The table lists 14 crystals of three elements. For each, the shear modulus, transverse speed of sound and bulk modulus come from PBEsol calculations run in SIESTA 5.4.2.

| crystal | structure | shear modulus (GPa) | transverse speed of sound (km/s) | bulk modulus (GPa) |
|---|---|---|---|---|
| CdSnAs2 | P-4m2 | 20.0 | 1.90 | 53 |
| MnAuSb | I-4m2 | 21.2 | 1.48 | 97 |
| Zn4TeS3 | P3m1 | 25.4 | 2.34 | 68 |
| GaCuSe2 | I-42d | 26.8 | 2.22 | 65 |
| KMnF3 | cubic perovskite | 27.2 | 2.80 | 65 |
| Hg2SnS3 | P-3m1 | 29.1 | 1.91 | 81 |
| AlInAs2 | P-4m2 | 32.4 | 2.62 | 64 |
| Pt4Se3S | Pm-3m | 33.9 | 1.65 | 160 |
| GaInP2 | P3m1 | 38.1 | 2.94 | 70 |
| MgZnSe2 | P4/mmm | 44.5 | 2.93 | 72 |
| TiInAu | half-Heusler | 46.7 | 2.19 | 128 |
| TaNbP2 | Imm2 | 119.3 | 3.65 | 213 |
| Re3MoO12 | Im-3m | 130.6 | 4.45 | 253 |
| TiCr3N4 | Pm-3m | 161.2 | 5.14 | 265 |

There is a tendency for the shear modulus to be higher in crystals whose transverse speed of sound is higher. An exception is Zn4TeS3: its transverse speed of sound is higher than that of Pt4Se3S (2.34 km/s against 1.65 km/s), yet its shear modulus is lower (25.4 GPa against 33.9 GPa).